### Summary of calculated volume per atom, density and formation energy in crystals that contain titanium

We calculated the volume per atom, density and formation energy of 11 crystals that contain titanium with vdW-DF-cx, using SIESTA, and collect the results here. Unlike the other columns, the mean atomic mass is taken from the formula rather than calculated.

| crystal | structure | mean atomic mass (u) | volume per atom (Å³) | density (g/cm³) | formation energy (eV/atom) |
|---|---|---|---|---|---|
| TiBr3Cl | P2 | 64.61 | 28.1 | 3.82 | -1.68 |
| Hf2TiTa2Se10 | P3m1 | 103.76 | 22.8 | 7.55 | -1.10 |
| Ti4Te3Se3S2 | P3m1 | 72.94 | 22.4 | 5.41 | -1.15 |
| CaTiF6 | Fm-3m | 25.24 | 17.8 | 2.36 | -3.77 |
| ZrTiSi2 | Pmn2_1 | 48.82 | 16.2 | 5.01 | -0.89 |
| Ti2TaMoSi4 | Pmm2 | 60.62 | 15.0 | 6.73 | -0.42 |
| TiRu | CsCl type | 74.47 | 14.3 | 8.67 | -0.79 |
| TiWSi4 | Amm2 | 57.34 | 14.1 | 6.75 | -0.27 |
| Ti3Cu4W | I4mm | 72.70 | 13.8 | 8.76 | -0.03 |
| TiO2 | I4_1/amd | 26.62 | 11.4 | 3.88 | -3.32 |
| HfTiH2 | Pm | 57.09 | 11.1 | 8.56 | -0.44 |

- On the whole, a higher formation energy goes with a higher density, but not in every case.
- The trend does not hold for TiWSi4 and TiRu. With -0.27 eV/atom against -0.79 eV/atom, TiWSi4 has the higher formation energy, and still its density, at 6.75 g/cm³, is lower than that of TiRu, at 8.67 g/cm³.
- Ti2TaMoSi4 and Hf2TiTa2Se10 also go against the tendency. The formation energy of Ti2TaMoSi4 is higher (-0.42 eV/atom against -1.10 eV/atom), but its density (6.73 g/cm³) is lower than that of Hf2TiTa2Se10 (7.55 g/cm³).
- In this table, Ti3Cu4W has the highest formation energy, at -0.03 eV/atom, and CaTiF6 the lowest, at -3.77 eV/atom.